For 12 elemental crystals, the volume per atom and density were determined by calculation. The method was r2SCAN+rVV10 and the code was the unnamed code.

```
crystal  structure  volume per atom (Å³)  density (g/cm³)
Se          P3_121                  26.8              4.9
As            Cmce                  23.5              5.3
Zr             hcp                  23.2              6.5
Zr          P6/mmm                  22.9              6.6
Si         diamond                  20.1              2.3
Ta             bcc                  17.9             16.8
W              bcc                  15.8             19.3
Ir             P-1                  14.1             22.7
Zn             fcc                  14.1              7.7
C             R-3m                   8.7              2.3
C         graphite                   8.7              2.3
C          diamond                   5.6              3.5
```

Of the crystals considered, Se has the largest volume per atom, at 26.8 Å³, whereas C (diamond) has the smallest, at 5.6 Å³. Within this set, the density shows no evident dependence on the volume per atom.

The density follows from the mean atomic mass and the volume per atom: their quotient, in u/Å³, multiplied by 1.6605 gives the value in g/cm³. Averaged over the 3 crystals that contain carbon, the volume per atom is 7.7 Å³. For the other crystals the mean is 19.8 Å³.